# Crystals of space group P6_3/mmc that contain carbon: calculated transverse speed of sound, longitudinal speed of sound, volume per atom and elastic constant C13

The table below lists the transverse speed of sound, longitudinal speed of sound, volume per atom and elastic constant C13 of 12 crystals of space group P6_3/mmc that contain carbon, calculated with MACE-MPA-0 in MACE 0.3.16.

| crystal | transverse speed of sound (km/s) | longitudinal speed of sound (km/s) | volume per atom (Å³) | C13 (GPa) |
|---|---|---|---|---|
| Ta3RuC2 | 3.0 | 5.423 | 12.97 | 171 |
| Ta3VC2 | 2.5 | 5.340 | 13.38 | 171 |
| Ta4Al3C6 | 3.8 | 6.829 | 11.24 | 168 |
| V4ZnC3 | 4.5 | 8.197 | 10.53 | 167 |
| HfTa3C2 | 2.0 | 4.761 | 14.26 | 163 |
| Nb2SbC | 3.1 | 6.027 | 16.11 | 157 |
| Ti2RuC | 2.7 | 6.009 | 12.67 | 112 |
| Hf2RuC | 2.4 | 4.522 | 15.17 | 100 |
| Hf3AlC2 | 3.3 | 5.595 | 15.28 | 96 |
| Zr2RuC | 2.7 | 5.354 | 15.70 | 93 |
| Hf2AlC | 3.1 | 5.245 | 16.58 | 87 |
| Sb2CS | 2.5 | 4.901 | 19.13 | 86 |

- The largest volume per atom in the table belongs to Sb2CS, at 19.13 Å³, and the smallest to V4ZnC3, at 10.53 Å³.
- Crystals with a higher elastic constant C13 generally have a smaller volume per atom, although the trend is not without exceptions.
- For Ta3RuC2 and V4ZnC3 the pattern is reversed: Ta3RuC2 has the higher elastic constant C13 (171 GPa vs 167 GPa) but the larger volume per atom (12.97 Å³ vs 10.53 Å³).